## Crystals of space group Pnnm that contain carbon: lattice parameter a and lattice parameter b

This table gives calculated lattice parameter a and lattice parameter b for 8 crystals of space group Pnnm that contain carbon. The method is PET-MAD-S 1.6, and the calculations were done in UPET 0.3.1.

| crystal | a (Å) | b (Å) |
|---|---|---|
| CN | 3.95 | 5.275 |
| Co2C | 4.33 | 4.318 |
| Zn2C | 4.73 | 4.720 |
| Ti2CN | 5.14 | 5.160 |
| Mg2C3 | 5.29 | 6.414 |
| Hf2CN | 5.52 | 5.492 |
| Zr2CN | 5.61 | 5.565 |
| SnC | 5.89 | 6.240 |

There is a broad trend in the table. A larger lattice parameter b tends to go with a larger lattice parameter a, though not in every case. Compare CN with Zn2C. With 5.275 Å against 4.720 Å, CN has the larger lattice parameter b. Its lattice parameter a, however, is smaller, at 3.95 Å against 4.73 Å. Likewise, Mg2C3 has a larger lattice parameter b than Zr2CN (6.414 Å against 5.565 Å), while its lattice parameter a is smaller (5.29 Å against 5.61 Å).